I ran PBE calculations in VASP for 9 point defects in crystals that contain bismuth and collected their density of states near the Fermi level and distance to the site's neighbours in the table below.

| crystal | crystal structure | defect | DOS within 0.4 eV of the Fermi level (states/eV per atom) | mean distance to neighbours (Å) |
|---|---|---|---|---|
| Cu3Sn2Bi | P-3m1 | 25% As | 0.40 | 2.716 |
| InBi | P4/nmm | 25% Sn, +0.5% biaxial strain in the (001) plane | 0.48 | 3.262 |
| CuAuSnBi | Pmm2 | 25% Pb | 0.41 | 2.974 |
| NaBi | P4/mmm | 12.5% Ge | 0.35 | 3.409 |
| GaInBi2 | R-3m | Zn-doped, cell of 28 atoms | 0.58 | 2.974 |
| Bi | R-3m | 12.5% Pb | 0.43 | 3.270 |
| Au4PbBi | I-4m2 | Sb-doped, −0.8% biaxial strain in the (001) plane, cell of 24 atoms | 0.33 | 3.374 |
| GaInBiAs | Pmm2 | 12.5% Sn | 0.16 | 2.828 |
| PtBi2 | P31m | Sb-doped, cell of 27 atoms | 0.43 | 2.664 |

Comparing distance to the site's neighbours with density of states near the Fermi level across these crystals gives no recognisable trend.